## Crystals of two elements: mean nearest-neighbour distance and band gap

For 9 crystals of two elements I computed the mean nearest-neighbour distance and band gap with rev-vdW-DF2 in Quantum ESPRESSO 7.5, and the results are collected in the table below.

<table>
<tr><th>crystal</th><th>mean nearest-neighbour distance (Å)</th><th>band gap (eV)</th></tr>
<tr><td>NaBr (rock salt)</td><td>2.9821</td><td>4.09</td></tr>
<tr><td>Bi2Se3 (R-3m)</td><td>2.9200</td><td>0.19</td></tr>
<tr><td>ZrTe2 (CdI2 type)</td><td>2.9045</td><td>0.00</td></tr>
<tr><td>GaTe (zinc blende)</td><td>2.8469</td><td>0.00</td></tr>
<tr><td>SnO (zinc blende)</td><td>2.3587</td><td>0.00</td></tr>
<tr><td>MoCl6 (Im-3m)</td><td>2.3006</td><td>1.24</td></tr>
<tr><td>BS (R-3m)</td><td>1.8260</td><td>1.95</td></tr>
<tr><td>LiC12 (P6/mmm)</td><td>1.5022</td><td>0.00</td></tr>
<tr><td>HBr (Cmc2_1)</td><td>1.4779</td><td>4.46</td></tr>
</table>

Sorting by band gap tells little about the mean nearest-neighbour distance here, as the two do not appear to be related.